# Density and formation energy calculated for crystals that contain tungsten

The table contains 7 crystals that contain tungsten together with their density and formation energy, which were calculated with r2SCAN in the unnamed plane-wave code.

```
crystal	structure	density (g/cm³)	formation energy (eV/atom)
W2MoSe9	Cmmm	5.04	0.1284
RuW	Imma	16.04	0.1255
NbWMo	I4mm	12.56	-0.0936
Ti4W3MoSi8	Pm	7.70	-0.3903
WMo3N4	P3m1	10.93	-0.4504
TaWMoP3	P-6m2	10.31	-0.7027
TaWCN	Pmm2	15.29	-0.7487
```

Within this set of crystals, density and formation energy showed no clear connection. The highest density in the table was found for RuW, at 16.04 g/cm³, while the lowest density was that of W2MoSe9, at 5.04 g/cm³.